**Table of band gap, effective electron mass and ionisation energy for sheets that contain selenium**

The table lists the band gap, effective electron mass and ionisation energy of 7 sheets that contain selenium, all calculated with LDA in PySCF. Geometries were taken from a prior relaxation with PBE+D3(BJ).

| crystal | form | band gap (eV) | electron mass (mₑ) | ionisation energy (eV) |
|---|---|---|---|---|
| GeSn3Se8 | single layer | 0.3 | 0.344 | 6.1 |
| BiSb3Te4Se2 | 2 layers | 0.4 | 0.084 | 5.1 |
| Bi2Sb2Te5Se | 2 layers | 0.4 | 0.084 | 5.2 |
| As2Se3 | single layer | 0.7 | 0.117 | 5.1 |
| MoSe2 | 3 layers | 0.9 | 0.576 | 5.1 |
| Sn2SeS3 | 3 layers | 1.0 | 0.358 | 6.6 |
| WMoSe4 | 2 layers | 1.1 | 0.616 | 5.1 |

Sorting the table by effective electron mass shows the band gap increasing for the most part. An exception is GeSn3Se8: its effective electron mass is larger than that of BiSb3Te4Se2 (0.344 mₑ against 0.084 mₑ), yet its band gap is smaller (0.3 eV against 0.4 eV).